Elastic constant C12 and density of states near the Fermi level across crystals that contain silver

Each row is one of 9 crystals that contain silver, with its elastic constant C12 and density of states near the Fermi level as calculated with PBEsol in VASP 6.6.1.

| crystal | structure | C12 (GPa) | DOS within 0.2 eV of the Fermi level (states/eV per atom) |
|---|---|---|---|
| ZrCdAg2 | Heusler | 111.45 | 0.377 |
| Cd2AgAu | Heusler | 108.03 | 0.246 |
| AgPd | P4/mmm | 95.19 | 0.436 |
| HfAgSn | half-Heusler | 90.12 | 0.547 |
| MgScAg2 | Heusler | 72.35 | 0.676 |
| AgF | rock salt | 72.06 | 0.642 |
| LiAg2Sn | Heusler | 71.28 | 0.227 |
| HfTiAg | I4mm | 67.58 | 0.504 |
| InAgSe2 | P3m1 | 51.33 | 0.182 |

Knowing the elastic constant C12 of one of these crystals wouldn't let us guess its density of states near the Fermi level with any confidence. Nothing in the table has an elastic constant C12 above that of ZrCdAg2, 111.45 GPa, or below that of InAgSe2, 51.33 GPa.